**Computed maximum atomic spin moment and distance to the site's neighbours for a set of cobalt-doped crystals**

The maximum atomic spin moment and distance to the site's neighbours given below for 17 cobalt-doped crystals were obtained from PBE calculations performed with the unnamed code.

```
crystal	crystal structure	defect	max. spin moment of an atom (μB)	mean distance to neighbours (Å)
Ni2Pt2Si3Ge	P4mm	Co-doped, −2% biaxial strain in the (001) plane, cell of 32 atoms	1.5	2.6240
TiTaO4	I4_1md	Co-doped, cell of 36 atoms	1.9	2.1168
Al2Ru	Fddd	Co-doped, cell of 24 atoms	0.5	2.6388
Ru2SiGe	P2_1	Co-doped, cell of 32 atoms	0.8	2.7172
KMn2As2	I4/mmm	Co-doped, cell of 25 atoms	3.1	2.3638
FeNi4	I4/m	Co-doped, cell of 30 atoms	2.8	2.4974
Cr4AlCuS8	F-43m	Co-doped, cell of 28 atoms	2.7	2.3203
Pd2Pt	P-3m1	Co-doped, cell of 24 atoms	2.2	2.7521
NaMnO2	P2/c	Co-doped, cell of 32 atoms	3.1	1.9109
ScAlGa2N4	P-42m	Co-doped, cell of 32 atoms	2.4	1.9623
Ni4Si3Ge	Pm	Co-doped, cell of 32 atoms	1.7	2.5125
FePd	R-3m	Co-doped, cell of 32 atoms	3.0	2.6871
Li3Al2Pd3	Pmm2	Co-doped, cell of 32 atoms	1.3	2.6733
AlNi2O4	I4_1/amd	Co-doped, cell of 28 atoms	1.4	1.9297
RuS2	Pnnm	Co-doped, cell of 24 atoms	0.8	2.3260
GaCuTe2	I-42d	Co-doped, +1.6% biaxial strain in the (001) plane, cell of 32 atoms	1.7	2.5422
GeC	wurtzite	Co-doped, cell of 48 atoms	0.6	1.9290
```

For the crystals considered here, knowing the distance to the site's neighbours gives little indication of the maximum atomic spin moment. With a distance to the site's neighbours of 1.9109 Å for Co-doped NaMnO2 and 1.9290 Å for Co-doped GeC, the two crystals are almost equal in this respect, but the maximum atomic spin moment is 3.1 μB for Co-doped NaMnO2 and 0.6 μB for Co-doped GeC. The mean maximum atomic spin moment is 0.7 μB for the 3 crystals that contain ruthenium and 2.1 μB for those that do not.